# Results for crystals with the bcc structure: elastic constant C44, volume per atom and elastic constant C12

Below are the elastic constant C44, volume per atom and elastic constant C12 of 8 crystals with the bcc structure. They were calculated with the unnamed plane-wave code, using PBEsol.

| crystal | C44 (GPa) | volume per atom (Å³) | C12 (GPa) |
|---|---|---|---|
| Cr | 107 | 11.14 | 154.81 |
| Ag | 68 | 16.76 | 120.13 |
| Au | 71 | 17.05 | 176.94 |
| Nb | 19 | 17.49 | 140.50 |
| Na | 6 | 36.29 | 7.47 |
| Ba | 11 | 58.18 | 7.52 |
| K | 3 | 71.00 | 3.51 |
| Cs | 1 | 108.55 | 1.94 |

A larger volume per atom generally went together with a lower elastic constant C44. Au and Ag did not follow this tendency. Au had the larger volume per atom of the two (17.05 Å³ against 16.76 Å³), but its elastic constant C44 of 71 GPa was higher than the 68 GPa of Ag. Cs had the largest volume per atom in the table (108.55 Å³), and Cr had the smallest volume per atom (11.14 Å³).